# Calculated shear modulus, density, Poisson's ratio and electronic permittivity of crystals of space group C2 that contain oxygen

The shear modulus, density, Poisson's ratio and electronic permittivity given here for 12 crystals of space group C2 that contain oxygen were calculated, with PBEsol as the method and the unnamed code as the code.

```
crystal      shear modulus (GPa)  density (g/cm³)  Poisson's ratio  electronic relative permittivity
Ti2SiGeO8                   16.6            2.193            0.162                              2.69
TiSi2GeO8                   22.9            2.551           -0.201                              2.65
Ga3AsP2O12                  24.7            3.746            0.223                              2.89
YScSi2O7                    63.6            3.771            0.314                              3.46
SiGe2SnO8                   19.4            3.796            0.028                              2.97
Ga3As2PO12                  22.6            3.964            0.237                              3.02
NaLi3Nb4O12                 32.3            4.172            0.295                              4.16
Y2ScCu2AgO6                 37.0            5.267            0.369                              5.42
Y2ScCuAg2O6                 35.4            5.557            0.372                              5.44
Y2TaNbO8                    72.9            6.644            0.302                              4.82
Lu4S5O                      30.7            6.907            0.340                              6.57
Lu4SO5                      44.6            9.038            0.329                              4.83
```

As a rule, the density tends to be higher where the electronic permittivity is higher. Compare Y2ScCu2AgO6 and Y2TaNbO8: Y2ScCu2AgO6 has a higher electronic permittivity, 5.42 against 4.82, and still its density of 5.267 g/cm³ is lower than the 6.644 g/cm³ of Y2TaNbO8. The highest density belongs to Lu4SO5, at 9.038 g/cm³. The lowest belongs to Ti2SiGeO8, at 2.193 g/cm³.